For 8 crystals of space group R3m, the elastic constant C33 and minimum optical phonon frequency given below were calculated with MACE-MPA-0 using MACE.

```
crystal     C33 (GPa)  min. optical phonon at Γ (cm⁻¹)
TiNbCo8W2         315                               70
TiTaVC            283                               70
Al4As2PN          199                               61
CoNi3Cu4          302                               47
CoAgSO            125                               47
CdGeTeSe           25                               37
Ga7SbAs3N3        125                               27
LiAgIBr            35                               17
```

On the whole, the minimum optical phonon frequency increases with the elastic constant C33, though the trend admits exceptions. Take CoNi3Cu4 and Al4As2PN. The elastic constant C33 of CoNi3Cu4 is higher, 302 GPa against 199 GPa, but its minimum optical phonon frequency, 47 cm⁻¹, is lower than that of Al4As2PN, 61 cm⁻¹. The results say nothing about whether all of these crystals can be produced, and some are purely hypothetical.